## Surface energy and work function of films with (11-20) faces: calculated values

Below are the surface energy and work function of 10 films with (11-20) faces, all calculated with PBEsol using GPAW with local orbitals.

| crystal | crystal structure | film | surface energy (J/m²) | work function (eV) |
|---|---|---|---|---|
| LiMg7(11-20) | P-6m2 | 7.9 Å | 0.8 | 3.54 |
| NbVN2(11-20) | P-6m2 | 8.6 Å | 3.0 | 4.02 |
| Sn2SeS(11-20) | R-3m | 6.2 Å | 0.6 | 4.06 |
| AuSnBi(11-20) | P3m1 | 8.4 Å | 0.7 | 4.15 |
| Si3GeC2(11-20) | P3m1 | 4.9 Å | 1.2 | 4.43 |
| Sn2SbBr(11-20) | P-6m2 | 6.4 Å | 0.5 | 4.53 |
| Ga2SbAs(11-20) | R3m | 6.3 Å | 0.6 | 4.70 |
| AgAu2(11-20) | P-3m1 | 7.2 Å | 1.4 | 4.74 |
| AsP(11-20) | R3m | 16.3 Å | 0.9 | 4.80 |
| WO3(11-20) | P6/mmm | 4.9 Å | 1.9 | 5.85 |

At the top of the work function range is WO3(11-20) with 5.85 eV, and at the bottom is LiMg7(11-20) with 3.54 eV. Knowing the surface energy of a crystal in this set says little about its work function.